### Elastic constant C13 and Young's modulus: crystals of four elements

Below are 11 crystals of four elements, each with its elastic constant C13 and Young's modulus as calculated with PET-OMAD-S in UPET 0.3.1.

```
crystal      structure  C13 (GPa)  Young's modulus (GPa)
Y6ScAlN8          R-3m      96.04                  270.3
BeHg4Te4Se         R3m      32.66                   36.1
CaAlSiH           P3m1      28.42                   93.4
Y4AlGaN6         P-3m1      98.89                  165.0
Ti2NbCN2          I4mm     119.53                  409.8
Mg2Zn3TeS4         R3m      36.05                   56.6
TiWMo2Si8        I-4m2      98.92                  331.8
Ga2In4As3N3       P3m1      52.47                   67.9
HfVCN              R3m     163.66                  415.2
AlIn2SbAs2       I-4m2      41.50                   60.4
Li2PbSbN        P4/mmm      29.70                   45.3
```

The elastic constant C13 ranges from 28.42 GPa for CaAlSiH up to 163.66 GPa for HfVCN. Crystals with a higher Young's modulus mostly have a higher elastic constant C13 too. CaAlSiH and Mg2Zn3TeS4 go against this. CaAlSiH has the higher Young's modulus, 93.4 GPa to 56.6 GPa, while its elastic constant C13 of 28.42 GPa is lower than the 36.05 GPa of Mg2Zn3TeS4. Mean elastic constant C13: 93.38 GPa for the 6 crystals that contain nitrogen, 47.51 GPa for all others.

Whether all of these crystals can be made is not something these calculations show. Some are known only on paper.